## Formation energy, density and mean nearest-neighbour distance in crystals of space group P-4m2, calculated values

For 13 crystals of space group P-4m2, the table gives the formation energy, density and mean nearest-neighbour distance as calculated with PBEsol using VASP.

```
crystal,formation energy (eV/atom),density (g/cm³),mean nearest-neighbour distance (Å)
Hf2GeSnO8,-2.4179,3.4,1.84
ZrNbSi2O8,-2.4842,5.2,1.89
Cu2SO,-0.3617,5.3,2.04
MgHgO2,-1.4528,7.4,2.05
Al2AsN,-0.6115,3.8,2.08
Cr3AgN,-0.0755,7.8,2.09
Zn6SeS5,-0.7848,4.4,2.33
CuAsS2,-0.0460,4.5,2.34
AlGa3Sb2As2,-0.1836,5.1,2.54
HfTiSe4,-0.8995,6.9,2.60
CuAgI2,-0.3119,6.0,2.64
HfAlTlBi2,0.1475,8.9,2.99
Ca2Si3Pb3,-0.0705,7.0,3.13
```

The formation energy ranges from -2.4842 eV/atom for ZrNbSi2O8 to 0.1475 eV/atom for HfAlTlBi2. As a rule, the mean nearest-neighbour distance is larger where the formation energy is higher, with some exceptions. Cr3AgN runs against this: its formation energy is higher than that of HfTiSe4 (-0.0755 eV/atom against -0.8995 eV/atom), yet its mean nearest-neighbour distance is smaller (2.09 Å against 2.60 Å). Averaged over the 4 crystals that contain oxygen, the formation energy is -1.6791 eV/atom, against -0.3151 eV/atom for the rest.